Table of densities of states near the Fermi level for crystals of space group P-4m2

The following values of densities of states near the Fermi level were obtained from LDA (VWN) calculations in FLEUR MaX-R8.1 for 8 crystals of space group P-4m2. Prior to the calculations, each crystal structure had been relaxed with PBE. The mean atomic mass is not a result of the calculations, but follows directly from the formula.

| crystal | DOS within 0.2 eV of the Fermi level (states/eV per atom) | mean atomic mass (u) |
|---|---|---|
| AlSbP2 | 0.35 | 52.7 |
| In2SbAs | 0.43 | 106.6 |
| Al2SbAs | 0.38 | 62.7 |
| Si2GeC | 0.21 | 35.2 |
| FeNi3Pd3Pt | 1.33 | 93.3 |
| YVSe2O2 | 0.93 | 55.0 |
| La2MoSbTe2 | 1.01 | 125.1 |
| La2MoSbSe2 | 0.85 | 108.9 |

- The density of states near the Fermi level is highest for FeNi3Pd3Pt, at 1.33 states/eV per atom, and lowest for Si2GeC, at 0.21 states/eV per atom.
- The density of states near the Fermi level broadly follows the mean atomic mass: where the mean atomic mass is higher, the density of states near the Fermi level is mostly higher too.
- One exception concerns In2SbAs and YVSe2O2. The mean atomic mass is higher for In2SbAs (106.6 u) than for YVSe2O2 (55.0 u), while the density of states near the Fermi level of In2SbAs, at 0.43 states/eV per atom, is lower than that of YVSe2O2, at 0.93 states/eV per atom.